The 11 point defects in crystals that contain oxygen in the table below are compared by their maximum gap near the Fermi level, maximum atomic spin moment and defect formation energy, which were computed with the unnamed code at the r2SCAN+rVV10 level.

| crystal | crystal structure | defect | max. gap near the Fermi level (eV) | max. spin moment of an atom (μB) | defect formation energy (eV) |
|---|---|---|---|---|---|
| TiO2 | Fd-3m | Ti vacancy, cell of 23 atoms | 2.93 | 0.8 | 9.02 |
| MnNiHO3 | Cmc2_1 | Mn vacancy, cell of 23 atoms | 0.59 | 2.5 | 6.29 |
| MnO | R-3m | O vacancy, cell of 27 atoms | 1.32 | 4.2 | 1.13 |
| MgMnTeO6 | P312 | Mn interstitial, cell of 28 atoms | 0.89 | 2.6 | -0.18 |
| CaSO4 | Cmcm | Ca vacancy, cell of 47 atoms | 6.85 | 0.1 | 12.34 |
| CaCl2O4 | – | Ca vacancy, sheet, cell of 27 atoms | 3.21 | 0.1 | 9.10 |
| Mg6NiO8 | Fm-3m | Mg interstitial, cell of 31 atoms | 2.25 | 0.9 | -4.67 |
| CdSiSnO5 | C2/c | Cd vacancy, cell of 47 atoms | 2.42 | 0.8 | 6.35 |
| Li2VAlO4 | Pmmn | Li-on-V antisite, cell of 32 atoms | 1.36 | 1.1 | -0.23 |
| NbVO5 | Cm | O vacancy (next to 1 Nb and 2 V), cell of 27 atoms | 1.62 | 0.7 | 2.51 |
| LaOF | R-3m | F vacancy, cell of 23 atoms | 2.99 | 0.0 | 6.77 |

Crystals with a larger maximum gap near the Fermi level tend to have a higher defect formation energy as well, although this is a general tendency and not a strict rule. Not all crystals fit this pattern, as the case of the Mg interstitial in Mg6NiO8 and the Mn vacancy in MnNiHO3 shows: the maximum gap near the Fermi level of the Mg interstitial in Mg6NiO8 is larger (2.25 eV against 0.59 eV), while its defect formation energy is lower (-4.67 eV against 6.29 eV). The two ends of the range of defect formation energy are the Ca vacancy in CaSO4, with the highest defect formation energy of 12.34 eV, and the Mg interstitial in Mg6NiO8, with the lowest defect formation energy of -4.67 eV.